**Computed density of states near the Fermi level and work function across films that contain platinum**

Calculated density of states near the Fermi level and work function are given for 10 films that contain platinum, using AM05 as implemented in Quantum ESPRESSO. Geometry relaxation had been carried out with PBEsol before these calculations.

```
crystal          crystal structure                    film  DOS within 0.2 eV of the Fermi level (states/eV per atom)  work function (eV)
PtGe4(101)                  P4/nbm                   7.6 Å                                                      0.299                4.30
PtSi(010)                     Pnma                  10.8 Å                                                      0.319                4.88
PdPtSi2(100)                Pmn2_1                   5.3 Å                                                      0.415                4.66
MgInPtSi(10-10)                  –  7 Å, In at the surface                                                      0.434                4.21
PtGe2(010)                    Pnnm                  15.5 Å                                                      0.442                4.55
Mg2PtSi(10-10)                   –  7 Å, Mg at the surface                                                      0.456                3.58
CrPtSb2(10-10)                   –  7 Å, Sb at the surface                                                      0.498                4.63
PtSn2(111)                fluorite                   7.4 Å                                                      0.508                4.17
CrPtBiSb(10-10)                  –  7 Å, Bi at the surface                                                      0.531                4.24
Co3Pd2Pt(11-20)                  –  8 Å, Pt at the surface                                                      1.283                4.97
```

Densities of states near the Fermi level range from 0.299 states/eV per atom for PtGe4(101) to 1.283 states/eV per atom for Co3Pd2Pt(11-20). No clear relation between density of states near the Fermi level and work function is apparent in this table.